**Gallium-doped crystals that contain carbon compared by distance to the site's neighbours, change in volume per atom, density of states near the Fermi level and substitution energy**

The values of distance to the site's neighbours, change in volume per atom, density of states near the Fermi level and substitution energy in this table are calculated, not measured. They come from r2SCAN runs in VASP for 10 gallium-doped crystals that contain carbon.

```
crystal    crystal structure                      defect  mean distance to neighbours (Å)  change in volume (%)  DOS within 0.4 eV of the Fermi level (states/eV per atom)  substitution energy (eV)
TaSi4C5                 P3m1  Ga-doped, cell of 40 atoms                           2.0309                  -0.9                                                       0.07                     -0.31
Si3Ge3SnC               Pmm2  Ga-doped, cell of 32 atoms                           2.4679                  -2.5                                                       0.14                     -0.77
Ge4SnC                  P3m1  Ga-doped, cell of 24 atoms                           2.4042                  -2.8                                                       0.15                     -0.83
B13C2                   R-3m  Ga-doped, cell of 60 atoms                           2.0743                   2.2                                                       0.17                      2.44
Si2GeC                  Pmm2  Ga-doped, cell of 32 atoms                           2.3998                  -0.6                                                       0.18                      0.29
SiSn2C                 P-4m2  Ga-doped, cell of 32 atoms                           2.2719                  -1.7                                                       0.19                     -0.22
Hf2SnC              P6_3/mmc  Ga-doped, cell of 32 atoms                           3.1690                  -0.8                                                       0.32                     -0.23
Nb2AlC              P6_3/mmc  Ga-doped, cell of 32 atoms                           2.9806                  -0.1                                                       0.34                      0.02
WSiC2                 P6_3mc  Ga-doped, cell of 32 atoms                           2.0593                   1.4                                                       0.35                      0.94
Ti4AlAsC2              P-6m2  Ga-doped, cell of 32 atoms                           2.9981                  -0.2                                                       0.47                     -0.20
```

Where the change in volume per atom is larger, the substitution energy is mostly higher too. Ga-doped TaSi4C5 has a larger change in volume per atom than Ga-doped SiSn2C, at -0.9 % against -1.7 %. Yet its substitution energy is lower, at -0.31 eV against -0.22 eV. The substitution energy ranges from -0.83 eV for Ga-doped Ge4SnC to 2.44 eV for Ga-doped B13C2. All defects here carry no charge. Atoms are exchanged with the pure elements in computing their energies.